## Results for crystals that contain oxygen: band gaps

This page collects calculated band gaps for 11 crystals that contain oxygen. The calculations used WC as implemented in Quantum ESPRESSO. Structure relaxation was done earlier, with PBEsol. Only the mean atomic mass is not a calculated value. It is derived from the formula.

```
crystal     structure  band gap (eV)  mean atomic mass (u)
ZrHfO4           Cmmm           3.62                 55.62
KIO3           P2_1/m           3.01                 42.80
Cu2O            Pn-3m           0.57                 47.70
BaTi2PbO6        Amm2           2.27                 53.63
Hf3WO8           Pmmm           0.00                 70.61
BaSrHfTiO6       Pmmm           2.39                 54.73
SiO2           P3_221           5.65                 20.03
ZrHfO4             Pc           3.91                 55.62
BaSrHf2O6      P4/mmm           3.68                 67.79
LaSb3O8            Cm           1.47                 52.68
WMoO6          P4/mmm           0.00                 46.97
```

We see no clear link between the mean atomic mass and the band gap among these crystals.

Calculations with WC usually yield band gaps that are smaller than measured.